Calculated volume per atom and maximum atomic spin moment of crystals that contain tantalum

I ran PBEsol calculations in VASP for 6 crystals that contain tantalum, and the table gives the resulting volume per atom and maximum atomic spin moment. The mean atomic mass follows from the formula alone and was not calculated.

```
crystal             mean atomic mass (u)  volume per atom (Å³)  max. spin moment of an atom (μB)
Ta5NbFe2S12 (P321)                  74.7                15.912                             0.418
TaVS2 (R-3m)                        74.0                14.201                             0.137
Ti2TaCo6 (C222)                     70.0                12.022                             0.703
Ta2CuO6 (P4_2/mnm)                  57.9                11.348                             0.615
Na2Ta3MnO8 (R3m)                    55.1                12.386                             4.082
TaNbCoO6 (Cm)                       47.6                11.975                             2.589
```

The mean atomic mass and the volume per atom broadly rise together. Crystals with a higher mean atomic mass mostly also have a larger volume per atom. One departure from the trend: Ti2TaCo6 has a higher mean atomic mass than Na2Ta3MnO8 (70.0 u versus 55.1 u), while its volume per atom is smaller (12.022 Å³ versus 12.386 Å³). A mean volume per atom of 11.903 Å³ is found for the 3 crystals that contain oxygen, compared with 14.045 Å³ for the remainder. The largest volume per atom in the table belongs to Ta5NbFe2S12 (15.912 Å³), and the smallest to Ta2CuO6 (11.348 Å³).